### Calculated electron affinity and ionisation energy of films that contain tin

Listed here are the electron affinity and ionisation energy of 15 films that contain tin, each value calculated with PBE in GPAW. The crystal structures come from an earlier relaxation with r2SCAN.

```json
[
  {"crystal": "Si3Sn(110)", "crystal structure": "C2/m", "film": "3.9 Å, H-capped", "electron affinity (eV)": 2.58, "ionisation energy (eV)": 5.7},
  {"crystal": "SnSe(001)", "crystal structure": "rock salt", "film": "12.0 Å", "electron affinity (eV)": 3.44, "ionisation energy (eV)": 4.1},
  {"crystal": "GeSnSeS(11-20)", "crystal structure": "R3m", "film": "4.0 Å", "electron affinity (eV)": 3.49, "ionisation energy (eV)": 4.6},
  {"crystal": "SnPbTeSe(100)", "crystal structure": "P4/nmm", "film": "4.4 Å", "electron affinity (eV)": 3.52, "ionisation energy (eV)": 4.6},
  {"crystal": "SnPbO3(110)", "crystal structure": "Cmcm", "film": "12.4 Å", "electron affinity (eV)": 3.58, "ionisation energy (eV)": 5.3},
  {"crystal": "KSn2AsBr2(11-20)", "crystal structure": "P-6m2", "film": "6.3 Å", "electron affinity (eV)": 4.13, "ionisation energy (eV)": 4.3},
  {"crystal": "HfSnO4(100)", "crystal structure": "C2/m", "film": "5.3 Å", "electron affinity (eV)": 4.22, "ionisation energy (eV)": 5.8},
  {"crystal": "Cs2SnBr6(111)", "crystal structure": "Fm-3m", "film": "18.7 Å", "electron affinity (eV)": 4.64, "ionisation energy (eV)": 6.2},
  {"crystal": "Zn2SnO4(010)", "crystal structure": "Pbam", "film": "9.7 Å", "electron affinity (eV)": 4.70, "ionisation energy (eV)": 6.2},
  {"crystal": "Rb2SnBr6(111)", "crystal structure": "Fm-3m", "film": "18.4 Å", "electron affinity (eV)": 4.84, "ionisation energy (eV)": 6.3},
  {"crystal": "SiGeSnN4(010)", "crystal structure": "P2_1/m", "film": "6.3 Å", "electron affinity (eV)": 5.01, "ionisation energy (eV)": 5.7},
  {"crystal": "SnSeS(110)", "crystal structure": "Imma", "film": "10.6 Å", "electron affinity (eV)": 5.18, "ionisation energy (eV)": 5.8},
  {"crystal": "SnSiO4(010)", "crystal structure": "Cmmm", "film": "16.1 Å", "electron affinity (eV)": 5.45, "ionisation energy (eV)": 7.0},
  {"crystal": "Sn3N4(0001)", "crystal structure": "P6_3/m", "film": "8.6 Å", "electron affinity (eV)": 5.50, "ionisation energy (eV)": 5.5},
  {"crystal": "SnO2(100)", "crystal structure": "Pbcn", "film": "9.5 Å", "electron affinity (eV)": 6.60, "ionisation energy (eV)": 7.7}
]
```

In most pairs of crystals, the one with the larger electron affinity also has the higher ionisation energy. The tendency does not hold for Sn3N4(0001) and Cs2SnBr6(111). The electron affinity of Sn3N4(0001) is larger (5.50 eV against 4.64 eV), but its ionisation energy (5.5 eV) is lower than that of Cs2SnBr6(111) (6.2 eV).